The electron affinity and minimum direct gap shown here were calculated for 13 films with (001) faces with CP2K at the PBE+D3 level.

| crystal | crystal structure | film | electron affinity (eV) | minimum direct gap (eV) |
|---|---|---|---|---|
| SnO2(001) | Pa-3 | 5.1 Å | 6.60 | 0.9 |
| MgO(001) | – | 8 Å, Mg at the surface | 1.46 | 3.9 |
| Rb2KI3(001) | – | 10 Å, Rb at the surface | 1.44 | 4.0 |
| Cs2KI3(001) | – | 10 Å, Cs at the surface | 0.74 | 3.5 |
| KF(001) | rock salt | 13.5 Å | 0.60 | 5.3 |
| MgZnO2(001) | – | 8 Å, Zn at the surface | 3.49 | 2.7 |
| AlNO4(001) | P2_1 | 7.9 Å | 6.63 | 1.6 |
| SrCO3(001) | Pnma | 12.7 Å | 0.59 | 3.8 |
| MgCdO2(001) | – | 8 Å, Cd at the surface | 2.51 | 1.1 |
| GeO2(001) | P4_12_12 | 9.0 Å | 5.90 | 2.0 |
| KI(001) | – | 10 Å, K at the surface | 1.72 | 4.1 |
| TeO2(001) | P4_32_12 | 5.6 Å | 5.48 | 1.0 |
| CaSe(001) | rock salt | 14.7 Å | 2.54 | 2.3 |

Minimum direct gap and electron affinity mostly change in opposite directions, with larger minimum direct gaps going along with smaller electron affinities. The trend does not always hold. KI(001) has a larger minimum direct gap than Cs2KI3(001) (4.1 eV against 3.5 eV), yet its electron affinity is larger: 1.72 eV compared with 0.74 eV. Splitting the table by whether the crystals contain potassium gives a mean minimum direct gap of 4.2 eV for those 4 and 2.1 eV for the others.